This table covers 17 films with (11-20) faces. For each of them it gives the surface energy and band gap. The values come from PBEsol calculations run in Quantum ESPRESSO.

```
crystal            crystal structure    film  surface energy (J/m²)  band gap (eV)
Cd5SeS4(11-20)                   R3m   8.3 Å                  0.391          1.562
GaIn3P4(11-20)                   R3m   4.1 Å                  0.563          1.762
TaP(11-20)                   WC type  11.5 Å                  2.864          0.000
ZrHf3N4(11-20)                  R-3m   4.8 Å                  3.076          0.000
KYF4(11-20)                     R-3m   4.0 Å                  0.301          6.665
Mg2Zn3S5(11-20)                  R3m   7.7 Å                  0.523          2.753
InN(11-20)                  wurtzite  10.6 Å                  1.452          0.339
AlGaInN3(11-20)                 P3m1   4.9 Å                  1.762          0.818
TaInS2(11-20)                  P-6m2   4.9 Å                  1.270          0.000
InBSbN(11-20)                   P3m1   3.6 Å                  0.349          0.696
GaIn4As4P(11-20)                 R3m   4.2 Å                  0.470          1.547
HfTiCN(11-20)                   R-3m   6.3 Å                  3.380          0.000
GeSnPbC(11-20)                  P3m1   8.1 Å                  0.511          0.385
GeSe(11-20)                      R3m   7.8 Å                  0.337          0.653
ZnGeO3(11-20)                    R3c   5.0 Å                  1.091          1.301
NiPd(11-20)                     R-3m   5.3 Å                  2.114          0.000
Ge4SnTe2S3(11-20)                R3m   6.0 Å                  0.398          0.481
```

The surface energy ranges from 0.301 J/m² for KYF4(11-20) to 3.380 J/m² for HfTiCN(11-20). The band gap and the surface energy tend to move in opposite directions. This holds for most entries. GaIn3P4(11-20) does not fit this pattern when set beside GeSe(11-20). Its band gap is larger, 1.762 eV against 0.653 eV. Its surface energy is higher, 0.563 J/m² against 0.337 J/m². Split the table into the 5 crystals that contain nitrogen and the others. The mean surface energy is 2.004 J/m² in the first group. It is 0.903 J/m² in the second.